The maximum zone-centre phonon frequency without LO shift, band gap, lattice parameter a and minimum optical phonon frequency of crystals of space group P-4m2 that contain selenium

In the table that follows, 7 crystals of space group P-4m2 that contain selenium are listed together with their maximum zone-centre phonon frequency without LO shift, band gap, lattice parameter a and minimum optical phonon frequency, as calculated with rev-vdW-DF2 in CP2K.

| crystal | max. phonon at Γ, no LO shift (cm⁻¹) | band gap (eV) | a (Å) | min. optical phonon at Γ (cm⁻¹) |
|---|---|---|---|---|
| Zn2SeS | 279.5 | 1.3 | 3.95 | 60.25 |
| Zn2TeSe | 196.1 | 0.7 | 4.23 | −129.27 |
| Cd2SeS | 241.5 | 0.6 | 4.28 | 43.13 |
| ZnCdSe2 | 182.1 | 0.6 | 4.20 | −62.98 |
| Cd2TeSe | 163.4 | 0.3 | 4.54 | 39.73 |
| Ga3CuAs2Se2 | 267.4 | 0.0 | 4.04 | −37.93 |
| Ga3AuAs2Se2 | 274.5 | 0.0 | 4.08 | −104.77 |

Of all entries, the lattice parameter a of Cd2TeSe is the largest, with 4.54 Å. The lattice parameter a of Zn2SeS is the smallest, with 3.95 Å. As a rule, though not without exceptions, the crystals with the larger lattice parameters a are those with the lower maximum zone-centre phonon frequencies without LO shift.

The tendency does not hold for Cd2SeS and ZnCdSe2. Here Cd2SeS has the larger lattice parameter a (4.28 Å, against 4.20 Å for ZnCdSe2), but its maximum zone-centre phonon frequency without LO shift, 241.5 cm⁻¹, is higher than the 182.1 cm⁻¹ found for ZnCdSe2. Averaged over the 3 crystals that contain cadmium, the lattice parameter a amounts to 4.34 Å. For the rest of the table the corresponding mean is 4.08 Å.

Where a phonon frequency appears as negative in the table, an imaginary frequency is meant, and the structure is thereby shown not to be stable in this form.